# Table of density and volume per atom for crystals that contain arsenic

Below are calculated values of density and volume per atom for 10 crystals that contain arsenic. The calculations used PBE in VASP 6.6.1.

\begin{tabular}{lrr}
\hline
crystal & density (g/cm³) & volume per atom (Å³) \\
\hline
ScGa2AsP2 (P6/mmm) & 2.841 & 31.30 \\
Si6As (P6mm) & 3.283 & 17.59 \\
AlB3As4 (P3m1) & 4.624 & 16.12 \\
CsAs2 (P4/nmm) & 5.018 & 31.19 \\
AsSe2 (CdI2 type) & 5.091 & 25.32 \\
GaAs3 (P4mm) & 5.952 & 20.54 \\
In3As (Cu3Au type) & 6.730 & 25.87 \\
HoPdAs3 (cubic perovskite) & 6.946 & 23.72 \\
SiPbAs (P4/nmm) & 7.347 & 23.37 \\
NbAs (WC type) & 7.850 & 17.75 \\
\hline
\end{tabular}

In this set, the density does not follow the volume per atom in any clear way. Density is mean atomic mass over volume per atom. In units of u and Å³, the factor 1.6605 converts the ratio to g/cm³. Si6As and NbAs have nearly the same volume per atom, at 17.59 Å³ and 17.75 Å³. Their density differs clearly, at 3.283 g/cm³ and 7.850 g/cm³.